A table of transverse speed of sound, maximum zone-centre phonon frequency without LO shift, elastic constant C12 and elastic constant C13 for crystals that contain cobalt

The table lists transverse speed of sound, maximum zone-centre phonon frequency without LO shift, elastic constant C12 and elastic constant C13 for 8 crystals that contain cobalt. All values were obtained from PET-OMat-S calculations in UPET 0.3.1.

```
crystal            transverse speed of sound (km/s)  max. phonon at Γ, no LO shift (cm⁻¹)  C12 (GPa)  C13 (GPa)
CoAg (NiAs type)                                2.1                                 214.7        122      72.18
Co10NiAg (P3m1)                                 2.9                                 290.0        135      91.74
CoAg (P4/nmm)                                   2.0                                 243.2         72     103.83
Fe2Co3Pd3 (P4mm)                                2.7                                 241.9         99     109.35
NbAl2Co (P4/mmm)                                3.5                                 380.2        123     118.92
Al4CoRh2Ru (P4mm)                               3.8                                 391.0        120     120.05
Co2NiRuSi8 (R3m)                                3.0                                 364.5        112     122.87
Co3PtSi4 (R3)                                   3.0                                 393.1        154     147.49
```

The data show a tendency for maximum zone-centre phonon frequency without LO shift to be higher where elastic constant C13 is higher. Compared with Co10NiAg, Fe2Co3Pd3 has a higher elastic constant C13 (109.35 GPa versus 91.74 GPa) and yet a lower maximum zone-centre phonon frequency without LO shift (241.9 cm⁻¹ versus 290.0 cm⁻¹).